Values of substitution energy and maximum gap near the Fermi level are given for 7 point defects in crystals that contain calcium. All were calculated with PBEsol in GPAW.

| crystal | crystal structure | defect | substitution energy (eV) | max. gap near the Fermi level (eV) |
|---|---|---|---|---|
| CaZrTa2O8 | C2 | Mo-doped, cell of 24 atoms | 3.5 | 2.159 |
| CaF2 | fluorite | W-doped, cell of 24 atoms | 11.3 | 4.502 |
| CaMgC2N4 | C2/m | Na-doped, cell of 32 atoms | 3.8 | 3.658 |
| CaTiSiO5 | C2/c | Na-doped, cell of 32 atoms | 5.1 | 2.725 |
| Ca3SbN | Pm-3m | As-doped, cell of 35 atoms | 0.1 | 0.405 |
| CaCrF4 | I4/mcm | Cl-doped, cell of 24 atoms | 2.7 | 1.220 |
| CaH2 | Pnma | La-doped, cell of 24 atoms | 0.7 | 2.282 |

A larger maximum gap near the Fermi level mostly goes with a higher substitution energy in this set. Against the trend, Na-doped CaMgC2N4, although its maximum gap near the Fermi level (3.658 eV) is larger than that of Na-doped CaTiSiO5 (2.725 eV), has a substitution energy of 3.8 eV, which is lower than the 5.1 eV of Na-doped CaTiSiO5. As-doped Ca3SbN has the smallest maximum gap near the Fermi level in the table, at 0.405 eV. The largest maximum gap near the Fermi level, 4.502 eV, is found for W-doped CaF2.

The defects are neutral. Their energies refer to atoms exchanged with the pure elements.